Calculated density of states near the Fermi level, substitution energy and maximum atomic spin moment of point defects in crystals that contain manganese

We report the density of states near the Fermi level, substitution energy and maximum atomic spin moment of 10 point defects in crystals that contain manganese. Every value results from a calculation with PBEsol in the unnamed plane-wave code.

```
crystal	crystal structure	defect	DOS within 0.4 eV of the Fermi level (states/eV per atom)	substitution energy (eV)	max. spin moment of an atom (μB)
Mn2Ge	P6_3/mmc	Sb-doped, cell of 36 atoms	0.950	1.0	2.252
MnNi	CsCl type	Au-doped, cell of 32 atoms	0.804	0.6	3.437
MnFe2NiB2	Fmm2	Co-doped, cell of 36 atoms	0.777	0.3	1.974
MnTe	Cmcm	S-doped, cell of 32 atoms	0.662	-0.8	3.679
MnPd	CsCl type	Li-doped, cell of 32 atoms	0.650	0.9	3.851
Mn2CrTe3	C2/m	Bi-doped, cell of 24 atoms	0.522	1.0	3.901
Mn3Al10	P6_3/mmc	Fe-doped, cell of 26 atoms	0.507	-0.2	1.105
MnRu2Sb	Heusler	Sc-doped, cell of 32 atoms	0.505	-2.2	3.505
MnCo2Sn	Heusler	Ni-doped, cell of 32 atoms	0.447	-0.1	3.216
MnCo2Si	Heusler	Hg-doped, cell of 32 atoms	0.423	3.0	2.879
```

The substitution energy ranges from -2.2 eV for Sc-doped MnRu2Sb to 3.0 eV for Hg-doped MnCo2Si. The density of states near the Fermi level and the substitution energy show no clear relation in this table. Defect energies refer to neutral defects, with atoms exchanged with the pure elements.